We calculated the shear modulus and bulk modulus for 11 crystals that contain silver, using PET-OMat-S in UPET, and collected the results in the table that follows. Keep in mind that the mean atomic mass is fixed by the formula and isn't calculated.

```
crystal         structure  shear modulus (GPa)  bulk modulus (GPa)  mean atomic mass (u)
AlAgO2               R-3m                66.98              150.74                 41.71
Ta2Ag           CdI2 type                37.39              159.77                156.59
Sc2Hf2Cu3Ag          I4mm                30.20               95.07                 93.18
Al2Cu3Ag3            R-3m                26.34              109.57                 71.03
Ti6AgAu             Fm-3m                26.29              116.90                 74.01
AlCu2Ag           Heusler                24.26              118.10                 65.49
TaCu2AgTe2S2           P2                18.24               30.12                 91.90
CoAgSn2            Pmn2_1                15.41               64.49                101.06
In6NiCu2Ag3Au3         R3                15.40               77.02                119.28
AgSb               P4/mmm                 8.24               64.30                114.81
Na2Cu3AgCl6          P31m                 6.81               31.56                 46.43
```

AlAgO2 comes out with the highest shear modulus in the table, 66.98 GPa, while Na2Cu3AgCl6 has the lowest, 6.81 GPa. The bulk modulus and the shear modulus go the same way on the whole, in that the higher the one, the higher the other, as a rule rather than without fail. Compare AlCu2Ag with Sc2Hf2Cu3Ag. The bulk modulus is higher for AlCu2Ag (118.10 GPa against 95.07 GPa), but the shear modulus of AlCu2Ag is lower (24.26 GPa against 30.20 GPa). Averaged over the 3 crystals that contain aluminium, the shear modulus is 39.19 GPa. For the remaining ones it is 19.75 GPa.